The table lists the density and mean nearest-neighbour distance of 10 crystals that contain nitrogen, calculated with PET-OMat-S in UPET.

| crystal | structure | density (g/cm³) | mean nearest-neighbour distance (Å) |
|---|---|---|---|
| MgZnSi2N4 | Pc | 3.913 | 1.8327 |
| Mn2N | Pbcn | 7.009 | 1.9251 |
| YAl2GaN4 | P3m1 | 4.395 | 1.9624 |
| MnMoN | I4_1md | 8.197 | 2.0380 |
| AlGa2N3 | Immm | 6.189 | 2.0837 |
| W2Mo3N5 | P-6m2 | 11.749 | 2.1790 |
| Hf2TiN3 | I4/mmm | 11.114 | 2.1850 |
| WMoN2 | Pmm2 | 12.450 | 2.1854 |
| Nb2MoN3 | P-3m1 | 8.350 | 2.1946 |
| V3In2N | P4_132 | 7.745 | 2.3104 |

A larger mean nearest-neighbour distance is, in most cases, accompanied by a higher density. The trend does not hold for V3In2N and W2Mo3N5. Although the mean nearest-neighbour distance of V3In2N is larger (2.3104 Å compared with 2.1790 Å), its density is lower, at 7.745 g/cm³ against 11.749 g/cm³.